We calculated the mean nearest-neighbour distance and density of 8 crystals that contain antimony at the AM05 level with VASP. The values are listed in the table below.

| crystal | mean nearest-neighbour distance (Å) | density (g/cm³) |
|---|---|---|
| Li3Sb (P6_3/mmc) | 2.6972 | 3.019 |
| LaSb (rock salt) | 3.2296 | 6.425 |
| Ga2InSb3 (Imm2) | 2.6801 | 5.577 |
| PtReSb (half-Heusler) | 2.6583 | 14.442 |
| Sn2Sb2Se5 (Cm) | 2.7584 | 5.824 |
| In7Au4Sb (P-43m) | 2.8380 | 10.014 |
| KCdSb (P4/nmm) | 3.1582 | 4.765 |
| In3SbAs2 (I-4m2) | 2.6880 | 5.577 |

The density ranges from 3.019 g/cm³ for Li3Sb to 14.442 g/cm³ for PtReSb. We find no consistent trend linking the density to the mean nearest-neighbour distance among the entries listed. Although the mean nearest-neighbour distance is nearly identical for Ga2InSb3 (2.6801 Å) and PtReSb (2.6583 Å), their densities differ markedly, at 5.577 g/cm³ and 14.442 g/cm³.